Point defects in crystals that contain yttrium: distance to the site's neighbours and change in volume per atom

These 9 point defects in crystals that contain yttrium are listed with their distance to the site's neighbours and change in volume per atom, which we calculated with PET-OMat-S+D3(BJ) in UPET.

```
crystal	crystal structure	defect	mean distance to neighbours (Å)	change in volume (%)
YScO3	R3c	8.33% Cl	2.6540	6.4
Y4As2S3	P-6m2	Zr-doped, cell of 27 atoms	2.5542	-1.9
Cs2YAgCl6	Fm-3m	Te-doped, cell of 30 atoms	2.8544	2.2
YScAl2N4	P2/m	Zn-doped, cell of 32 atoms	2.2408	1.1
Y2MgS4	spinel	Pb-doped, cell of 28 atoms	2.8341	1.3
YAlN2	R-3m	Hg-doped, cell of 28 atoms	2.4200	-0.4
YIO	P4/nmm	S-doped, cell of 24 atoms	3.6339	-1.8
YNbO4	P2/c	Mo-doped, cell of 24 atoms	1.9114	-0.4
YSc3InN5	I4mm	C-doped, cell of 50 atoms	2.3459	0.5
```

The change in volume per atom spans from Zr-doped Y4As2S3, at −1.9 %, to YScO3 with 8.33% Cl, at 6.4 %. Plot distance to the site's neighbours against change in volume per atom for this set and you get a scatter without an obvious trend.